Table of maximum atomic spin moment and band gap on the k-point mesh for crystals of space group R-3c

VASP 6.6.1 calculations with PBE+U gave the maximum atomic spin moment and band gap on the k-point mesh of the 13 crystals of space group R-3c tabulated below. A gap below 0.1 eV counts as zero.

| crystal | max. spin moment of an atom (μB) | gap on the k-point mesh (eV) |
|---|---|---|
| Sr3Mn2O6 | 4.54 | 1.60 |
| Ba3FeRuO6 | 3.83 | 0.00 |
| Ca3VMnO6 | 4.54 | 1.31 |
| Ba3CrCoO6 | 2.95 | 2.37 |
| NaSr3VO6 | 0.00 | 2.05 |
| CoAuF3 | 2.82 | 0.35 |
| Sr3FeNiO6 | 4.23 | 0.00 |
| Ca3ScFeO6 | 4.22 | 2.48 |
| Ca3CoBiO6 | 0.00 | 1.73 |
| Ca3ZnCrO6 | 1.99 | 1.33 |
| NiCu3O3 | 1.68 | 0.00 |
| Ca3LuNiO6 | 1.44 | 0.00 |
| Sr3MnFeO6 | 3.76 | 1.66 |

The band gap on the k-point mesh shows no clear dependence on the maximum atomic spin moment in these data. Ba3FeRuO6 and Sr3MnFeO6 are close in maximum atomic spin moment, at 3.83 μB and 3.76 μB, yet far apart in band gap on the k-point mesh, at 0.00 eV and 1.66 eV.